Here are the density, band gap and mean nearest-neighbour distance I calculated for 6 crystals of space group P2_1, using r2SCAN as implemented in GPAW.

| crystal | density (g/cm³) | band gap (eV) | mean nearest-neighbour distance (Å) |
|---|---|---|---|
| LiAgGeS3 | 3.7 | 2.0 | 2.2873 |
| NaAgGeS3 | 3.5 | 1.8 | 2.3424 |
| KAgGeS3 | 3.5 | 2.3 | 2.4093 |
| Pt4Si3Ge | 12.5 | 0.0 | 2.4144 |
| PtRuSiGe | 11.7 | 0.0 | 2.5172 |
| Ge4SnPb | 6.2 | 0.0 | 2.5366 |

The density tends to move opposite to the band gap, in the sense that crystals whose band gap is larger mostly have a lower density. LiAgGeS3 and NaAgGeS3 go against the trend. With a band gap of 2.0 eV, LiAgGeS3 lies above NaAgGeS3 at 1.8 eV, while its density is higher, at 3.7 g/cm³ against 3.5 g/cm³. Stepping down the group for the one element that changes does not move the band gap consistently either way, as the series LiAgGeS3 2.0 eV, NaAgGeS3 1.8 eV, KAgGeS3 2.3 eV shows.